Surface energy and mean nearest-neighbour distance of films with (001) faces

This page collects the calculated surface energy and mean nearest-neighbour distance of 13 films with (001) faces, obtained with SevenNet-l3i5+D3(BJ) in SevenNet 0.13.0.

| crystal | crystal structure | film | surface energy (J/m²) | mean nearest-neighbour distance (Å) |
|---|---|---|---|---|
| HfPdSi(001) | Pnma | 7.5 Å | 2.6 | 2.542 |
| Ba2PbO4(001) | I4/mmm | 6.7 Å | 0.7 | 2.381 |
| BaLa2HfO6(001) | P2_1/c | 8.7 Å | 1.1 | 2.179 |
| LiErO2(001) | I4_1/amd | 5.2 Å | 1.0 | 2.165 |
| MgO(001) | rock salt | 8.3 Å | 1.3 | 2.100 |
| TiO2(001) | I4_1/amd | 9.6 Å | 1.3 | 1.943 |
| ZrTiO4(001) | C2/m | 7.2 Å | 1.5 | 1.935 |
| NbInO4(001) | P2/c | 5.2 Å | 1.3 | 1.927 |
| AgAsO2(001) | C2 | 6.3 Å | 0.5 | 1.909 |
| Al2O3(001) | C2/m | 16.3 Å | 1.8 | 1.777 |
| SiO2(001) | rutile | 6.7 Å | 3.0 | 1.710 |
| BeO(001) | P4_2/mnm | 6.7 Å | 2.1 | 1.581 |
| Li2CO3(001) | C2/c | 5.8 Å | 0.4 | 1.490 |

Across these crystals, surface energy and mean nearest-neighbour distance do not follow each other in any clear way. HfPdSi(001) has the largest mean nearest-neighbour distance in the table, 2.542 Å, and Li2CO3(001) the smallest mean nearest-neighbour distance, 1.490 Å.